Data on crystals that contain niobium: densities

Calculations with r2SCAN in GPAW provided the densities for the 9 crystals that contain niobium in the following table. No calculation is needed for the mean atomic mass, which is determined by the formula.

| crystal | structure | density (g/cm³) | mean atomic mass (u) |
|---|---|---|---|
| TiNb3Al12 | Im-3m | 4.31 | 40.65 |
| ZrNb2 | P-6m2 | 7.82 | 92.35 |
| NbSi2C3 | I-4m2 | 4.39 | 30.85 |
| Ti3Nb3Al2C4 | P3m1 | 5.55 | 43.69 |
| NbCo4W | P-6m2 | 11.70 | 85.41 |
| ZrTiNb | P-6m2 | 6.67 | 77.33 |
| NbAlO4 | Cmmm | 4.94 | 30.65 |
| TiNbMo2 | Imm2 | 8.46 | 83.17 |
| NbN | rock salt | 8.29 | 53.46 |

In general, a higher density goes with a higher mean atomic mass in this table, though not in every case. Compared with TiNb3Al12, NbAlO4 has the higher density (4.94 g/cm³ against 4.31 g/cm³), but its mean atomic mass, 30.65 u, is lower than the 40.65 u of TiNb3Al12. Although its atoms are heavier, TiNb3Al12 is the less dense of the two because they take up more room, 15.66 Å³ per atom against 10.31 Å³ for NbAlO4. A further exception is found for TiNbMo2 and ZrNb2: TiNbMo2 has the higher density (8.46 g/cm³ against 7.82 g/cm³), yet its mean atomic mass is lower, at 83.17 u compared with 92.35 u for ZrNb2. With a volume per atom of 19.60 Å³, against 16.33 Å³ for TiNbMo2, ZrNb2 ends up less dense even though its atoms weigh more. Of all entries, NbCo4W has the highest density (11.70 g/cm³) and TiNb3Al12 the lowest (4.31 g/cm³). A mean density of 4.93 g/cm³ holds for the 3 crystals that contain aluminium, against 7.89 g/cm³ for all others.